## Band gap and mean nearest-neighbour distance for crystals that contain indium

Using VASP with SCAN, we calculated the band gap and mean nearest-neighbour distance of 13 crystals that contain indium, and the results are collected in the table. Values of mean atomic mass follow from the formula alone.

\begin{tabular}{lrrrr}
\hline
crystal & structure & band gap (eV) & mean nearest-neighbour distance (Å) & mean atomic mass (u) \\
\hline
In4Au3Sn2 & P-3m1 & 0.000 & 2.816 & 143.07 \\
In2Sn & antifluorite & 0.000 & 3.091 & 116.12 \\
Al2InSb3 & I-4m2 & 1.018 & 2.700 & 89.01 \\
InHgO2 & P6\_3/mmc & 0.000 & 2.217 & 86.85 \\
In6As3P2N & P3m1 & 0.000 & 2.485 & 82.47 \\
AlGa3In2As6 & P31m & 0.305 & 2.477 & 76.28 \\
AlInAs2 & R3m & 0.944 & 2.496 & 72.91 \\
InHgSnO4 & Pmc2\_1 & 0.000 & 2.132 & 71.16 \\
AlIn5N6 & P31m & 0.577 & 2.041 & 57.09 \\
Ga2InN3 & Cm & 1.078 & 1.978 & 49.38 \\
Al3Ga2In3N8 & Pm & 1.500 & 1.937 & 42.31 \\
Li2InRhO4 & P-3m1 & 0.886 & 1.857 & 36.95 \\
Al2InN3 & Cm & 2.097 & 1.926 & 35.13 \\
\hline
\end{tabular}

Crystals with a larger mean nearest-neighbour distance mostly have a higher mean atomic mass as well, though not without exceptions. AlInAs2 and InHgO2 run against this tendency: AlInAs2 has the larger mean nearest-neighbour distance of the two (2.496 Å against 2.217 Å), yet its mean atomic mass is lower (72.91 u against 86.85 u). Values of mean nearest-neighbour distance range from 1.857 Å for Li2InRhO4 up to 3.091 Å for In2Sn.